Calculations with PBEsol, carried out in VASP 6.6.1, provided the distance to the site's neighbours and change in volume per atom of the 16 point defects in crystals that contain arsenic given in the table.

| crystal | crystal structure | defect | mean distance to neighbours (Å) | change in volume (%) |
|---|---|---|---|---|
| Zr2NiAs2 | P6_3/mmc | 8.33% Sc | 2.803 | −0.07 |
| Ga3SbAsP | Imm2 | 6.67% Pb | 2.782 | 2.74 |
| In3SbAs2 | I-4m2 | Sn-doped, cell of 30 atoms | 2.761 | −0.01 |
| AlInAsP | Pmm2 | 25% Pb | 2.703 | 2.41 |
| AlGa2As2P | Imm2 | 25% Pb, −1% biaxial strain in the (010) plane | 2.692 | 5.20 |
| AlGaSbAs | P3m1 | Cd-doped, cell of 36 atoms | 2.685 | 0.43 |
| AlAs | rock salt | 6.25% Zn | 2.651 | −0.15 |
| GaIn2As3 | P3m1 | 16.7% Ge | 2.515 | 0.13 |
| K3Ag3As2 | R-3m | S-doped, cell of 32 atoms | 2.463 | −0.89 |
| Ga3SbAs2 | Imm2 | 25% S | 2.463 | 0.38 |
| Al6InAs2P5 | Imm2 | 10% Ge | 2.461 | 1.12 |
| In5As4P | Cm | 20% Zn | 2.422 | −5.38 |
| Ga4SbAs3 | R3m | Si-doped, cell of 32 atoms | 2.384 | −0.62 |
| LiAsSe2 | C2/m | P-doped, cell of 32 atoms | 2.351 | −0.53 |
| AlGa5As2N4 | P3m1 | C-doped, cell of 36 atoms | 1.993 | −0.36 |
| In6As5N | P31m | Ga-doped, cell of 36 atoms | 1.969 | −1.36 |

In general, a larger change in volume per atom is accompanied by a larger distance to the site's neighbours. Counter to this tendency, the distance to the site's neighbours of Al6InAs2P5 with 10% Ge (2.461 Å) is smaller than that of Zr2NiAs2 with 8.33% Sc (2.803 Å), even though the change in volume per atom of Al6InAs2P5 with 10% Ge is larger (1.12 % vs −0.07 %). Among the crystals in the table, 6 contain aluminium. Their mean change in volume per atom is 1.44 %, while that of the others is −0.56 %. The change in volume per atom is largest for AlGa2As2P with 25% Pb (5.20 %) and smallest for In5As4P with 20% Zn (−5.38 %).